This page collects calculated values of Fermi velocity and lattice parameter c for 11 crystals of the WC type. All calculations were carried out in SIESTA with AM05.

| crystal | mean Fermi velocity (×10⁵ m/s) | c (Å) |
|---|---|---|
| TiS | 2.2 | 3.2013 |
| NbP | 3.2 | 3.3219 |
| WSi | 4.9 | 3.5248 |
| GeS | 7.1 | 3.5250 |
| SnS | 6.9 | 3.7675 |
| TiCo | 2.2 | 3.7945 |
| TiCu | 3.0 | 4.5161 |
| AgPt | 8.7 | 4.7505 |
| TiZn | 3.6 | 4.7577 |
| TiAg | 2.7 | 4.8167 |
| ZrHf | 3.1 | 5.0685 |

Comparing the Fermi velocity with the lattice parameter c across the table reveals no consistent pattern. A mean lattice parameter c of 3.4979 Å is found for the 3 crystals that contain sulfur, against 4.3188 Å for all other entries.